Calculations with HSE06@PBE in GPAW 26.7.0 gave the band gaps of 15 crystals of four elements, which are collected in the table. The structures used were those relaxed previously with PBE, a separate method. Mean atomic masses follow from the formulas alone and are not part of the computed results.

```
crystal,structure,mean atomic mass (u),band gap (eV)
Mg2Hg2TeSe3,Cm,101.8,0.990
Cd5HgSe4S2,P3m1,95.2,1.044
Al8Bi2Sb3As3,Fmm2,76.5,1.087
MgZn2Hg3S6,P3m1,79.1,1.221
In2CdTe2Se2,C2,107.9,1.299
Y3ZnTlAs4,P-43m,92.9,1.375
Al3GaAs2P2,Pmm2,45.3,1.915
Mg2ZnCd3O6,Cm,45.6,2.085
Si8GeSnC10,C222,26.8,2.169
CaSn2PbO6,Amm2,58.1,2.635
Mg2Zn3CdO6,Cm,37.8,2.673
LiTa2AgO6,Cmmm,57.3,3.521
HfTeH2O6,R-3,40.4,4.275
Sr2ZrHfO6,Pmm2,54.1,5.348
MgHfAl2O6,Imm2,35.3,5.717
```

The largest band gap in the table is that of MgHfAl2O6, at 5.717 eV, and the smallest is that of Mg2Hg2TeSe3, at 0.990 eV. In general, the band gap is smaller where the mean atomic mass is higher.

An exception is found in Sr2ZrHfO6 and Si8GeSnC10: the mean atomic mass of Sr2ZrHfO6 is higher (54.1 u against 26.8 u), but its band gap of 5.348 eV is larger than the 2.169 eV of Si8GeSnC10. A mean band gap of 5.113 eV is found for the 3 crystals that contain hafnium, and one of 1.835 eV for the others.